Results for point defects in crystals that contain molybdenum: change in volume per atom, distance to the site's neighbours, substitution energy and density of states near the Fermi level

The table covers 8 point defects in crystals that contain molybdenum. Its columns give the change in volume per atom, distance to the site's neighbours, substitution energy and density of states near the Fermi level. Every value comes from a calculation with PBEsol in the unnamed plane-wave code.

```
crystal     crystal structure                      defect  change in volume (%)  mean distance to neighbours (Å)  substitution energy (eV)  DOS within 0.4 eV of the Fermi level (states/eV per atom)
MoP                   WC type  Bi-doped, cell of 36 atoms                 3.429                            2.647                      5.93                                                       0.40
MoP2                   Cmc2_1  Zr-doped, cell of 36 atoms                 1.764                            2.571                     -0.23                                                       0.22
TiNb2MoSi8               C222  Ge-doped, cell of 24 atoms                 0.699                            2.837                      0.46                                                       0.38
V5Mo                    P-3m1   W-doped, cell of 36 atoms                 0.638                            2.604                     -0.13                                                       1.34
W2Mo3Si3                 Ibam  Ge-doped, cell of 32 atoms                 0.505                            2.585                      1.05                                                       0.59
TaMo                     Cmmm  Sc-doped, cell of 32 atoms                 0.347                            2.800                      1.13                                                       0.77
MoN                  P6_3/mmc  Rh-doped, cell of 32 atoms                 0.347                            2.273                      2.13                                                       0.43
Nb4WMo3                P4/mmm  Mn-doped, cell of 32 atoms                -0.809                            2.731                      0.22                                                       0.67
```

Ge-doped TiNb2MoSi8 has the largest distance to the site's neighbours in the table, at 2.837 Å. Rh-doped MoN has the smallest, at 2.273 Å. Here the density of states near the Fermi level does not follow the distance to the site's neighbours in any clear pattern. The distance to the site's neighbours is almost equal for W-doped V5Mo (2.604 Å) and Ge-doped W2Mo3Si3 (2.585 Å). The density of states near the Fermi level is not: 1.34 states/eV per atom for W-doped V5Mo, 0.59 states/eV per atom for Ge-doped W2Mo3Si3.

Defect energies refer to exchange of atoms with the pure elements. The defects are neutral.